## Films with (110) faces: net spin moment per atom and work function

Using SIESTA with WC, the net spin moment per atom and work function were calculated for 11 films with (110) faces, and the results are collected below. All calculations start from geometries previously relaxed with PBEsol.

```
crystal         crystal structure                     film  net moment per atom (μB)  work function (eV)
NiCu(110)                    C2/m                    4.7 Å                      0.23               4.265
Fe5Co4Ni(110)              P4/mmm                    5.9 Å                      2.19               4.668
Co3Cu2Si4(110)                  –  11 Å, Cu at the surface                      0.06               4.422
Fe2PdPt(110)                 Pmmm                    8.7 Å                      1.70               4.834
NiPt(110)                  P4/mmm                    7.6 Å                      0.51               5.264
MnNi(110)               CsCl type                   16.3 Å                      2.18               4.492
FePt(110)                  P4/mmm                    5.7 Å                      1.75               4.940
Fe2CoNi(110)               P4/mmm                    8.1 Å                      1.99               4.675
CoNiPd2(110)                 Pmm2                    6.4 Å                      0.86               5.044
Ni3Pd(110)                   Pmmm                    4.1 Å                      0.63               5.005
CrN(110)                rock salt                    4.3 Å                      1.05               4.537
```

Of all entries, the net spin moment per atom is largest for Fe5Co4Ni(110), at 2.19 μB, and smallest for Co3Cu2Si4(110), at 0.06 μB. The net spin moment per atom and the work function of these crystals do not appear to be related in any systematic way. Averaged over the 4 crystals that contain iron, the net spin moment per atom is 1.91 μB. For the remaining crystals the mean is 0.79 μB.